Table of density of states near the Fermi level, net spin moment per atom and work function: films that contain cobalt

For 14 films that contain cobalt, density of states near the Fermi level, net spin moment per atom and work function were calculated with revPBE, using SIESTA. The table gives the results. Structures come from an earlier relaxation with PBEsol.

| crystal | crystal structure | film | DOS within 0.2 eV of the Fermi level (states/eV per atom) | net moment per atom (μB) | work function (eV) |
|---|---|---|---|---|---|
| CoCuPt2(110) | Pmmm | 4.3 Å | 1.06 | 0.713 | 5.032 |
| Fe2Co3Ni3(111) | – | 8 Å, Co at the surface | 0.93 | 1.585 | 4.641 |
| AlCo2Pt(110) | Pmmm | 8.5 Å | 1.29 | 0.750 | 4.586 |
| MnCoNiPd(110) | Pmm2 | 6.4 Å | 0.88 | 1.651 | 4.456 |
| Fe2CoPd(110) | P4/mmm | 7.6 Å | 0.84 | 1.999 | 4.302 |
| CoCu3Ag(010) | Imm2 | 3.6 Å | 0.91 | 0.371 | 4.284 |
| Mn2CoNiP2(010) | P2_1/m | 5.1 Å | 0.68 | 1.047 | 4.253 |
| CoCu2(110) | I4/mmm | 6.9 Å | 0.82 | 0.571 | 4.245 |
| FeCo4(110) | I4/mmm | 5.2 Å | 1.17 | 1.953 | 4.223 |
| CoNiPd(11-20) | P3m1 | 3.9 Å | 1.35 | 1.029 | 4.062 |
| AlCo(10-10) | R-3m | 5.4 Å | 0.85 | 0.424 | 3.933 |
| FeCoO2(110) | P4/mmm | 4.2 Å | 0.51 | 1.750 | 3.833 |
| FeCoNi(100) | I4mm | 3.7 Å | 1.14 | 1.768 | 3.662 |
| ZrTiCoSi2(100) | I-4m2 | 5.6 Å | 0.78 | 0.208 | 3.517 |

Of all entries, Fe2CoPd(110) shows the largest net spin moment per atom (1.999 μB) and ZrTiCoSi2(100) the smallest (0.208 μB). Here the net spin moment per atom varies without a clear connection to the density of states near the Fermi level.